For 9 crystals that contain indium, we calculated the effective hole mass and band gap with SCAN, using GPAW 26.7.0, and collect the results here. Mean atomic masses come from the chemical formulas, not from the calculations.

```
crystal             mean atomic mass (u)  hole mass (mₑ)  band gap (eV)
Al2GaInSb4 (Cm)                    90.69            0.10           0.55
AlGa2InAs4 (P-4m2)                 72.62            0.12           0.74
Al3InSb2As2 (Pmm2)                 73.64            0.16           0.70
InBN2 (P3m1)                       38.41            0.42           1.16
MgZrInIr (F-43m)                  105.64            0.54           0.87
InF (rock salt)                    66.91            0.27           1.14
AlGa2InP4 (P-4m2)                  50.64            0.25           1.72
In2Te5 (I4/m)                     123.95            0.43           1.26
GaInN2 (P3m1)                      53.14            0.23           0.60
```

As the band gap rises, the effective hole mass mostly rises too, though not in every case. AlGa2InP4 runs against this trend: its band gap is larger than that of MgZrInIr (1.72 eV against 0.87 eV), yet its effective hole mass, at 0.25 mₑ, is smaller than the 0.54 mₑ of MgZrInIr.

Of all entries, MgZrInIr has the largest effective hole mass, at 0.54 mₑ, and Al2GaInSb4 the smallest, at 0.10 mₑ. Taken as a group, the 4 crystals that contain aluminium have a mean effective hole mass of 0.16 mₑ, while the others have one of 0.38 mₑ.